# Results for crystals that contain nitrogen: density, formation energy, mean nearest-neighbour distance and density of states near the Fermi level

The values below were calculated, not measured. They cover density, formation energy, mean nearest-neighbour distance and density of states near the Fermi level for 16 crystals that contain nitrogen and were obtained with PBEsol in Quantum ESPRESSO.

| crystal | structure | density (g/cm³) | formation energy (eV/atom) | mean nearest-neighbour distance (Å) | DOS within 0.2 eV of the Fermi level (states/eV per atom) |
|---|---|---|---|---|---|
| TaWN2 | P-6m2 | 15.78 | −0.81 | 2.1923 | 0.4 |
| Hf2N | rutile | 13.62 | −1.39 | 2.2125 | 0.4 |
| TaN | zinc blende | 12.36 | −0.82 | 2.0413 | 0.6 |
| TaMoN2 | P-6m2 | 12.32 | −0.91 | 2.1893 | 0.4 |
| Hf3TiN4 | P4/mmm | 12.12 | −1.93 | 2.1722 | 0.3 |
| CrWN2 | P-6m2 | 12.02 | −0.52 | 2.0904 | 0.8 |
| HfTaNb2N4 | P-6m2 | 11.73 | −1.47 | 2.1921 | 0.2 |
| Nb4CN3 | R-3m | 8.30 | −1.08 | 2.1798 | 0.4 |
| Ti2Nb2VN5 | I4mm | 6.90 | −1.49 | 2.0865 | 0.5 |
| Ni2BrN | P3m1 | 6.37 | 0.17 | 1.9600 | 1.0 |
| InBPN | Pmc2_1 | 5.21 | −0.16 | 1.8396 | 0.1 |
| CaScAgN2 | R3m | 5.02 | −0.61 | 2.2047 | 0.5 |
| CdN2 | P6/mmm | 4.58 | 0.17 | 1.6674 | 0.2 |
| CaSnBN | P4/nmm | 4.44 | −0.40 | 1.9340 | 0.2 |
| Al3GaAs2N2 | R3m | 4.28 | −0.44 | 2.0679 | 0.2 |
| B2PN | P-3m1 | 3.62 | 1.00 | 1.9123 | 0.3 |

In mean nearest-neighbour distance, the table spanned 1.6674 Å (CdN2) to 2.2125 Å (Hf2N). Where the formation energy was higher, the mean nearest-neighbour distance was mostly smaller. CaScAgN2 and Ti2Nb2VN5 did not fit the tendency. CaScAgN2 had the higher formation energy, −0.61 eV/atom against −1.49 eV/atom, and still the larger mean nearest-neighbour distance, 2.2047 Å against 2.0865 Å. Likewise, TaWN2 had a higher formation energy than Hf3TiN4 (−0.81 eV/atom against −1.93 eV/atom), while the mean nearest-neighbour distance of TaWN2 (2.1923 Å) was larger than that of Hf3TiN4 (2.1722 Å).